The table lists the calculated density of states near the Fermi level, change in volume per atom and distance to the site's neighbours of 12 point defects in crystals that contain palladium, obtained at the r2SCAN level with the unnamed plane-wave code.

| crystal | crystal structure | defect | DOS within 0.4 eV of the Fermi level (states/eV per atom) | change in volume (%) | mean distance to neighbours (Å) |
|---|---|---|---|---|---|
| PdSe2 | Pa-3 | S-doped, cell of 24 atoms | 0.6 | -0.9 | 2.49 |
| Ni7PdSi4Ge4 | Pm | 25% In | 0.3 | 3.0 | 2.64 |
| FePd3 | Cu3Au type | 12.5% Ni | 0.8 | -0.3 | 2.73 |
| MgPd3 | Cu3Au type | 25% Ce | 0.7 | 3.8 | 2.85 |
| LaScPd6 | P4/mmm | Au-doped, cell of 32 atoms | 0.3 | 0.4 | 2.86 |
| LaPd2As2 | I4/mmm | Cu-doped, cell of 25 atoms | 0.3 | -0.5 | 2.48 |
| CuPdSi2Ge2 | R3m | Sb-doped, cell of 24 atoms | 0.3 | 3.2 | 2.86 |
| NiPdGe | P4/nmm | Si-doped, cell of 24 atoms | 0.2 | -0.8 | 2.44 |
| PdTe2 | CdI2 type | Pt-doped, cell of 27 atoms | 0.4 | 0.3 | 2.70 |
| Pd | fcc | 3.7% Ta | 1.4 | 0.2 | 2.73 |
| In3Ag2Au3Pd4 | Imm2 | 11.1% Hg | 0.3 | 0.1 | 2.91 |
| PdGe | Pnma | 6.25% Si | 0.3 | -0.5 | 2.62 |

Crystals with a larger change in volume per atom mostly had a larger distance to the site's neighbours as well. A counterexample came from Ni7PdSi4Ge4 with 25% In and In3Ag2Au3Pd4 with 11.1% Hg: with 3.0 % the change in volume per atom of Ni7PdSi4Ge4 with 25% In was larger than the 0.1 % of In3Ag2Au3Pd4 with 11.1% Hg, but its distance to the site's neighbours of 2.64 Å was smaller than 2.91 Å. Among these crystals, MgPd3 with 25% Ce had the largest change in volume per atom, at 3.8 %, and S-doped PdSe2 the smallest, at -0.9 %.